This table covers 14 films that contain phosphorus. Their electron affinity, band gap and ionisation energy were calculated with HSE06@PBE using GPAW 26.7.0. The crystal structures had been relaxed with PBEsol before these calculations.

| crystal | crystal structure | film | electron affinity (eV) | band gap (eV) | ionisation energy (eV) |
|---|---|---|---|---|---|
| Al6SbAs3P2(10-10) | P31m | 12.0 Å | 3.56 | 2.20 | 5.77 |
| BiPO4(001) | Cmcm | 10.8 Å | 2.95 | 5.41 | 8.36 |
| ZnPbPF(100) | P4/nmm | 4.0 Å | 2.72 | 2.24 | 4.96 |
| Cd2PI(11-20) | P3m1 | 10.9 Å | 3.69 | 1.75 | 5.44 |
| In2AsP(11-20) | P3m1 | 6.3 Å | 4.02 | 1.68 | 5.70 |
| Ga4Sb2AsP(010) | Cm | 6.2 Å | 4.60 | 0.58 | 5.17 |
| BeSnP2(110) | I-42d | 7.6 Å | 4.35 | 1.26 | 5.61 |
| GaIn3As2P2(010) | Cm | 6.2 Å | 4.44 | 1.01 | 5.44 |
| Al2InAs2P(010) | Cm | 4.1 Å | 3.38 | 2.60 | 5.99 |
| Ga3As2P(100) | Imm2 | 7.9 Å | 3.75 | 1.71 | 5.45 |
| Ga2AsP(11-20) | R3m | 5.9 Å | 4.69 | 0.85 | 5.54 |
| Al2Ga4SbAsP4(11-20) | – | 8 Å, As at the surface | 3.94 | 1.58 | 5.52 |
| BaNaP(10-10) | P-62m | 20.4 Å | 1.59 | 1.17 | 2.76 |
| AlGaInP3(010) | Imm2 | 7.9 Å | 3.89 | 1.92 | 5.81 |

In most cases, a crystal whose band gap is larger has a smaller electron affinity. Against the trend, AlGaInP3(010) combines a larger band gap than BaNaP(10-10) (1.92 eV versus 1.17 eV) with a larger electron affinity (3.89 eV versus 1.59 eV).